Mean nearest-neighbour distance, bulk modulus, c-axis lattice thermal conductivity at 300 K and density of crystals that contain calcium, computed values

All mean nearest-neighbour distance, bulk modulus, c-axis lattice thermal conductivity at 300 K and density values for the 8 crystals that contain calcium below were calculated in UPET at the PET-OMAD-S level.

<table>
<tr><th>crystal</th><th>mean nearest-neighbour distance (Å)</th><th>bulk modulus (GPa)</th><th>c-axis lattice thermal conductivity at 300 K (W/(m K))</th><th>density (g/cm³)</th></tr>
<tr><td>Ca2MgTe3 (P-3m1)</td><td>3.052</td><td>42.8</td><td>4.5</td><td>4.620</td></tr>
<tr><td>Sr2CaSe3 (P-3m1)</td><td>3.027</td><td>45.6</td><td>6.9</td><td>4.436</td></tr>
<tr><td>CaZn2As2 (P-3m1)</td><td>2.598</td><td>62.4</td><td>3.1</td><td>5.232</td></tr>
<tr><td>Ca2MgS3 (P-3m1)</td><td>2.717</td><td>63.9</td><td>11.5</td><td>2.698</td></tr>
<tr><td>CaZn2P2 (P-3m1)</td><td>2.504</td><td>72.0</td><td>4.5</td><td>4.179</td></tr>
<tr><td>CaCdF4 (P4/mmm)</td><td>2.341</td><td>98.3</td><td>3.3</td><td>4.801</td></tr>
<tr><td>CaTa2O6 (P-31m)</td><td>2.032</td><td>108.9</td><td>2.6</td><td>6.976</td></tr>
<tr><td>CaMgO2 (R-3m)</td><td>2.217</td><td>129.1</td><td>15.9</td><td>3.511</td></tr>
</table>

The mean nearest-neighbour distance and the bulk modulus tend to move in opposite directions: where the mean nearest-neighbour distance is larger, the bulk modulus is mostly lower. Ca2MgS3 and CaZn2As2 go against this: Ca2MgS3 has the larger mean nearest-neighbour distance of the two (2.717 Å against 2.598 Å), yet its bulk modulus is higher (63.9 GPa against 62.4 GPa). Of all the crystals in the table, CaMgO2 shows the highest bulk modulus (129.1 GPa) and Ca2MgTe3 the lowest (42.8 GPa).